### Maximum zone-centre phonon frequency without LO shift and longitudinal speed of sound, computed for crystals that contain oxygen

Values of maximum zone-centre phonon frequency without LO shift and longitudinal speed of sound for 6 crystals that contain oxygen are given below. They were computed with MACE using MACE-MPA-0.

| crystal | structure | max. phonon at Γ, no LO shift (cm⁻¹) | longitudinal speed of sound (km/s) |
|---|---|---|---|
| Ba3Ru2O7 | I4/mmm | 507.5 | 5.1 |
| La2CoO4 | I4/mmm | 542.4 | 5.5 |
| Mg2ZnCdO4 | Amm2 | 565.2 | 5.5 |
| ZnSnO3 | Pca2_1 | 646.9 | 6.0 |
| BaCaRu2O6 | P4/mmm | 687.6 | 6.1 |
| Sc2SiO5 | Cmc2_1 | 793.0 | 8.6 |

The highest longitudinal speed of sound in the table is that of Sc2SiO5 (8.6 km/s), the lowest that of Ba3Ru2O7 (5.1 km/s). In most cases, the higher the maximum zone-centre phonon frequency without LO shift, the higher the longitudinal speed of sound.